## Calculated mean nearest-neighbour distance, Fermi velocity and density of crystals with the rock-salt structure

The table brings together 9 crystals with the rock-salt structure and their mean nearest-neighbour distance, Fermi velocity and density, every figure the result of a calculation with MS2, run in VASP.

\begin{tabular}{lrrr}
\hline
crystal & mean nearest-neighbour distance (Å) & mean Fermi velocity (×10⁵ m/s) & density (g/cm³) \\
\hline
TiN & 2.12 & 7.35 & 5.414 \\
LaS & 2.93 & 7.51 & 5.663 \\
VN & 2.05 & 4.29 & 6.240 \\
LaSe & 3.03 & 7.12 & 6.490 \\
ZrN & 2.29 & 10.44 & 7.297 \\
CdO & 2.36 & 2.21 & 8.113 \\
TaP & 2.51 & 7.47 & 11.077 \\
HgO & 2.43 & 3.17 & 12.521 \\
HfN & 2.25 & 11.07 & 14.069 \\
\hline
\end{tabular}

Of all the crystals here, HfN has the highest density, at 14.069 g/cm³, and TiN the lowest density, at 5.414 g/cm³. In this table, the mean nearest-neighbour distance does not rise or fall in any consistent way with the density. The series TiN 5.414 g/cm³, ZrN 7.297 g/cm³, HfN 14.069 g/cm³ shows the density increasing steadily as one element is swapped for the next one down its group.